In this exercise we examine 9 sheets that contain antimony. The table reports their ionisation energy and minimum direct gap, each calculated with PBE0@PBE as implemented in GPAW. The geometries were not optimized anew: they had been relaxed beforehand with r2SCAN+D3(BJ).

```
crystal	form	ionisation energy (eV)	minimum direct gap (eV)
BiSb3Te3Se3	2 layers	5.466	1.206
BiSb3Te6	single layer	5.608	1.826
Bi2Sb4Te3Se6	single layer	6.028	1.948
Bi2Sb2Te5S	single layer	5.612	1.995
Bi3SbTe6	single layer	5.863	2.129
Bi5SbTe9	single layer	5.809	2.130
Sb4Se3S3	2 layers	5.931	2.378
SbAsI6	single layer	6.814	3.504
SbBr3	3 layers	7.566	4.202
```

Of the crystals in the table, SbBr3 has the largest minimum direct gap, at 4.202 eV, and BiSb3Te3Se3 the smallest, at 1.206 eV. A general tendency may be observed here: the higher the ionisation energy, the larger, as a rule, the minimum direct gap. The tendency does not hold in every case. Compare Bi2Sb4Te3Se6 and Bi5SbTe9: the former has the higher ionisation energy (6.028 eV against 5.809 eV), but its minimum direct gap is smaller (1.948 eV against 2.130 eV). If we separate the 6 crystals that contain tellurium from the rest, we find a mean minimum direct gap of 1.872 eV for them and of 3.361 eV for the others.